r2SCAN calculations in the unnamed plane-wave code gave the basal-plane Drude plasma energy, basal-plane product of resistivity and mean free path and phonon-limited resistivity at 300 K listed here for 9 crystals of space group P4/mmm.

| crystal | basal-plane Drude plasma energy (eV) | basal-plane product of resistivity and mean free path (×10⁻¹⁶ Ω m²) | resistivity from phonons at 300 K (μΩ cm) |
|---|---|---|---|
| TaNb2Mo3 | 8.030 | 6.78 | 4.92 |
| In4NiCu | 7.670 | 9.63 | 5.29 |
| In4NiAu | 7.328 | 10.32 | 6.63 |
| In4NiAg | 7.253 | 10.38 | 7.66 |
| SrCuO2 | 5.043 | 13.74 | 10.77 |
| TaWSi4 | 4.539 | 17.42 | 14.80 |
| HfTiCN | 5.967 | 10.57 | 15.98 |
| TiAl | 5.175 | 8.53 | 17.08 |
| Ti2InW | 3.873 | 15.16 | 33.26 |

Basal-plane Drude plasma energy and phonon-limited resistivity at 300 K mostly run opposite: a higher basal-plane Drude plasma energy usually comes with a lower phonon-limited resistivity at 300 K. Compare HfTiCN and SrCuO2: the basal-plane Drude plasma energy of HfTiCN is higher (5.967 eV against 5.043 eV), but its phonon-limited resistivity at 300 K is higher (15.98 μΩ cm against 10.77 μΩ cm).